Below are 7 crystals of three elements. Their density, mean nearest-neighbour distance and maximum atomic spin moment come from calculations with PBE in GPAW 26.7.0.

```
crystal   structure  density (g/cm³)  mean nearest-neighbour distance (Å)  max. spin moment of an atom (μB)
MnNiGe     P6_3/mmc            8.158                                 2.45                             2.773
VAuTe2        P-3m1            8.732                                 2.85                             2.095
TaFeSe4        Cmmm            7.134                                 2.44                             1.354
Mn2FeGe        Ama2            8.245                                 2.50                             1.705
GaCuF4         R-3m            5.062                                 2.08                             0.107
LaMnSi       P4/nmm            5.867                                 2.63                             1.923
CaMn2Sb2      P-3m1            5.123                                 2.75                             3.712
```

The mean nearest-neighbour distance and the maximum atomic spin moment tend to rise together. A crystal with a larger mean nearest-neighbour distance usually has a larger maximum atomic spin moment too. An exception is LaMnSi. Its mean nearest-neighbour distance is larger than that of MnNiGe, at 2.63 Å against 2.45 Å. Its maximum atomic spin moment is smaller, though, at 1.923 μB against 2.773 μB.

The 4 crystals that contain manganese have a mean maximum atomic spin moment of 2.528 μB. For the rest, the mean is 1.185 μB. The largest maximum atomic spin moment belongs to CaMn2Sb2, with 3.712 μB. The smallest maximum atomic spin moment belongs to GaCuF4, with 0.107 μB. Volumes from PBE are usually a bit larger than measured. This makes the densities slightly too low.